Calculations with PET-OMat-S in UPET 0.3.1 yield the formation energy and lattice parameter a of 6 crystals of space group Cccm that contain sulfur, which the table collects.

```
crystal,formation energy (eV/atom),a (Å)
SrGa2S4,-1.165,6.073
Ga2CdS4,-0.535,6.061
CaGa2S4,-1.107,6.055
ZnGa2S4,-0.430,6.054
MgGa2S4,-0.760,6.038
CuS,-0.130,4.886
```

Of the crystals in the table, SrGa2S4 has the largest lattice parameter a, 6.073 Å, and CuS the smallest lattice parameter a, 4.886 Å. A higher formation energy is, for the most part, accompanied by a smaller lattice parameter a.

Ga2CdS4 and CaGa2S4 go against this tendency: Ga2CdS4 has the higher formation energy of the two (-0.535 eV/atom against -1.107 eV/atom), yet its lattice parameter a, 6.061 Å, is larger than that of CaGa2S4, 6.055 Å. Along MgGa2S4 6.038 Å, CaGa2S4 6.055 Å, SrGa2S4 6.073 Å, where a single element moves down its group, the lattice parameter a grows at every step.